**Band gap, Poisson's ratio, longitudinal speed of sound and Young's modulus of crystals of four elements**

The table below lists 6 crystals of four elements with their band gap, Poisson's ratio, longitudinal speed of sound and Young's modulus. All values were calculated with vdW-DF3-opt2 in Quantum ESPRESSO 7.5.

| crystal | band gap (eV) | Poisson's ratio | longitudinal speed of sound (km/s) | Young's modulus (GPa) |
|---|---|---|---|---|
| Ca2AuBrO2 (R-3m) | 2.87 | 0.341 | 4.1 | 59.84 |
| BaCaLi2Bi2 (P-3m1) | 0.18 | 0.182 | 3.4 | 61.91 |
| BaCaLi2Sb2 (P-3m1) | 0.30 | 0.184 | 4.1 | 68.81 |
| Al2GaAg3S6 (P31m) | 1.26 | 0.332 | 4.9 | 78.47 |
| BaCaLi2As2 (P-3m1) | 0.57 | 0.195 | 4.6 | 79.12 |
| Ti2NiPtGe2 (P-4m2) | 0.33 | 0.302 | 5.4 | 184.98 |

Ca2AuBrO2 has the largest band gap of all entries (2.87 eV), while BaCaLi2Bi2 has the smallest (0.18 eV). Crystals with a higher Poisson's ratio mostly have a larger band gap as well.

This does not hold for Ti2NiPtGe2 and BaCaLi2As2. The Poisson's ratio of Ti2NiPtGe2 is higher (0.302 against 0.195), but its band gap of 0.33 eV is smaller than the 0.57 eV of BaCaLi2As2. Going down the group in the series BaCaLi2As2 0.57 eV, BaCaLi2Sb2 0.30 eV, BaCaLi2Bi2 0.18 eV, the band gap falls at every step. Splitting the table helps here: the 3 crystals that contain lithium have an average band gap of 0.35 eV, the other crystals one of 1.49 eV. These calculations say nothing about whether every crystal here can be made, and some are known only on paper.